## Calculated elastic constant C44, longitudinal speed of sound and elastic constant C13 for crystals of three elements

The table below lists elastic constant C44, longitudinal speed of sound and elastic constant C13 for 12 crystals of three elements, all calculated with PET-OMAD-S in UPET.

| crystal | structure | C44 (GPa) | longitudinal speed of sound (km/s) | C13 (GPa) |
|---|---|---|---|---|
| GaInTe2 | P4/mmm | 16.88 | 3.32 | 34.50 |
| BaLiSb | P6_3/mmc | 25.50 | 3.60 | 18.21 |
| La3TeS2 | I4/mmm | 1.14 | 3.61 | 7.68 |
| TaWGe2 | R-3m | 106.28 | 4.18 | 167.57 |
| CaRu2As2 | I4/mmm | 44.61 | 4.92 | 65.13 |
| TaNbSi | P3m1 | 86.73 | 4.97 | 145.02 |
| HfTaC2 | P-6m2 | 161.52 | 5.84 | 181.25 |
| MgAlSi | P4/nmm | 11.65 | 5.91 | 51.68 |
| Hf2TiN3 | I4/mmm | 119.67 | 6.42 | 116.57 |
| Zr2HfN3 | P-3m1 | 187.02 | 6.78 | 185.01 |
| HfTi2C3 | I4/mmm | 138.13 | 7.61 | 101.15 |
| AlB2N3 | P3m1 | 156.82 | 12.63 | 90.13 |

There is a general tendency for a higher elastic constant C13 to come with a higher elastic constant C44. TaWGe2 and AlB2N3 don't fit this. The elastic constant C13 of TaWGe2 is higher (167.57 GPa vs. 90.13 GPa), but its elastic constant C44 of 106.28 GPa is lower than the 156.82 GPa of AlB2N3. Likewise for TaNbSi and HfTi2C3: with 145.02 GPa against 101.15 GPa, TaNbSi has the higher elastic constant C13, yet TaNbSi is the one whose elastic constant C44 is lower (86.73 GPa vs. 138.13 GPa).